Calculated density, mean nearest-neighbour distance and formation energy for crystals that contain gold

Calculations with r2SCAN+rVV10 in VASP give the density, mean nearest-neighbour distance and formation energy of the 7 crystals that contain gold shown in the table. The mean atomic mass is not a result of the calculations. It follows directly from the chemical formula.

```
crystal       structure  density (g/cm³)  mean nearest-neighbour distance (Å)  formation energy (eV/atom)  mean atomic mass (u)
Au3AsSeS2            Cm              8.5                                2.337                     -0.0265                   116
Nb3Au              Cmmm             11.1                                2.805                     -0.1122                   119
InAuSn     half-Heusler              9.9                                2.858                     -0.1988                   144
HfAu2            I4/mmm             17.5                                2.885                     -0.6199                   191
ScAuTe2           P-3m1              8.0                                2.949                     -0.7758                   124
InAu3        Cu3Au type             16.1                                2.953                     -0.1217                   176
LaAu          CsCl type             10.6                                3.249                     -0.8391                   168
```

The formation energy is highest for Au3AsSeS2 and lowest for LaAu, at -0.0265 eV/atom and -0.8391 eV/atom respectively. A higher formation energy mostly goes with a smaller mean nearest-neighbour distance in this table. An exception: InAu3 has a higher formation energy than HfAu2 (-0.1217 eV/atom and -0.6199 eV/atom), but the mean nearest-neighbour distance of InAu3, 2.953 Å, is larger than that of HfAu2, 2.885 Å.